Point defects in crystals that contain tungsten: defect formation energy, maximum shift of a host atom, outward shift of the neighbours and density of states near the Fermi level

This covers 12 point defects in crystals that contain tungsten. For each one the table gives defect formation energy, maximum shift of a host atom, outward shift of the neighbours and density of states near the Fermi level, calculated with PBE+D3(BJ) in the unnamed plane-wave code.

```
crystal	crystal structure	defect	defect formation energy (eV)	max. shift of a host atom (Å)	mean outward shift of neighbours (Å)	DOS within 0.4 eV of the Fermi level (states/eV per atom)
WMo3Te7S	Pm	Te vacancy (site 4 of 7), cell of 47 atoms	2.852	0.19	-0.1	0.368
WMoS2O2	P-6m2	W vacancy, cell of 23 atoms	5.799	0.09	-0.1	0.339
NbVW2S8	Pmm2	V-on-W antisite (site 2 of 2), cell of 24 atoms	-0.012	0.05	-0.1	0.429
Ta2WMoS8	Cm	S vacancy (site 7 of 8), cell of 23 atoms	3.323	0.05	0.0	0.445
Nb2W2Se7S	P3m1	Nb vacancy (site 1 of 2), cell of 47 atoms	4.177	0.06	0.0	0.323
VWMo2S8	Cm	W-on-Mo antisite (site 1 of 2), cell of 24 atoms	0.136	0.01	0.0	0.239
NbW2MoS8	Pmm2	W vacancy (site 2 of 2), cell of 23 atoms	6.664	0.08	0.0	0.588
NbWSeS3	P3m1	Se-on-S antisite (site 1 of 3), cell of 24 atoms	0.513	0.03	0.0	0.377
W2Te3Se	Pm	W vacancy (site 3 of 4), cell of 23 atoms	1.866	0.58	0.0	0.445
TaWMo2S8	Imm2	Mo vacancy, cell of 23 atoms	6.392	0.57	0.1	0.391
WMoTe4	P2_1/m	Te vacancy (site 4 of 4), cell of 23 atoms	2.340	0.14	0.1	0.353
WTe2	Pmn2_1	Te vacancy (site 1 of 4), cell of 23 atoms	2.533	0.29	0.1	0.339
```

Sorting by density of states near the Fermi level doesn't put the maximum shifts of a host atom in any clear order. The highest density of states near the Fermi level in the table belongs to the W vacancy in NbW2MoS8 (0.588 states/eV per atom). The lowest belongs to the W-on-Mo antisite in VWMo2S8 (0.239 states/eV per atom).

These are neutral defects. Their energies count atoms as exchanged with the pure elements.